Volume per atom, formation energy and density of states near the Fermi level for a set of crystals of space group Amm2

The table lists 10 crystals of space group Amm2 with their volume per atom, formation energy and density of states near the Fermi level, all calculated with r2SCAN in the unnamed plane-wave code.

```json
[
  {"crystal": "Ag5RhMo2", "volume per atom (Å³)": 16.4, "formation energy (eV/atom)": 0.5861, "DOS within 0.2 eV of the Fermi level (states/eV per atom)": 0.9},
  {"crystal": "Y3Mg3Ag2Au", "volume per atom (Å³)": 23.1, "formation energy (eV/atom)": -0.2371, "DOS within 0.2 eV of the Fermi level (states/eV per atom)": 0.9},
  {"crystal": "Ti3W3Si4", "volume per atom (Å³)": 14.5, "formation energy (eV/atom)": -0.5360, "DOS within 0.2 eV of the Fermi level (states/eV per atom)": 0.6},
  {"crystal": "TiTa2N3", "volume per atom (Å³)": 10.5, "formation energy (eV/atom)": -1.3928, "DOS within 0.2 eV of the Fermi level (states/eV per atom)": 0.5},
  {"crystal": "TiTaSi4", "volume per atom (Å³)": 14.4, "formation energy (eV/atom)": -0.4068, "DOS within 0.2 eV of the Fermi level (states/eV per atom)": 0.4},
  {"crystal": "In4Ag3", "volume per atom (Å³)": 21.8, "formation energy (eV/atom)": 0.0011, "DOS within 0.2 eV of the Fermi level (states/eV per atom)": 0.3},
  {"crystal": "In2Cu3Au3", "volume per atom (Å³)": 16.5, "formation energy (eV/atom)": -0.0603, "DOS within 0.2 eV of the Fermi level (states/eV per atom)": 0.3},
  {"crystal": "Al4Ag3", "volume per atom (Å³)": 16.8, "formation energy (eV/atom)": 0.0581, "DOS within 0.2 eV of the Fermi level (states/eV per atom)": 0.3},
  {"crystal": "TaNb2P3", "volume per atom (Å³)": 15.9, "formation energy (eV/atom)": -1.0737, "DOS within 0.2 eV of the Fermi level (states/eV per atom)": 0.2},
  {"crystal": "Ta3Nb2N5", "volume per atom (Å³)": 10.8, "formation energy (eV/atom)": -1.3369, "DOS within 0.2 eV of the Fermi level (states/eV per atom)": 0.0}
]
```

As a tendency, the crystals with the larger volumes per atom are also those with the higher formation energies, with some exceptions. Compare Y3Mg3Ag2Au and Ag5RhMo2: the volume per atom is 23.1 Å³ for Y3Mg3Ag2Au and 16.4 Å³ for Ag5RhMo2, while the formation energy is -0.2371 eV/atom and 0.5861 eV/atom. So here the larger volume per atom goes with the lower formation energy. Split by whether they contain silver, the crystals give mean volumes per atom of 19.5 Å³ (the 4 that do) and 13.8 Å³ (the rest).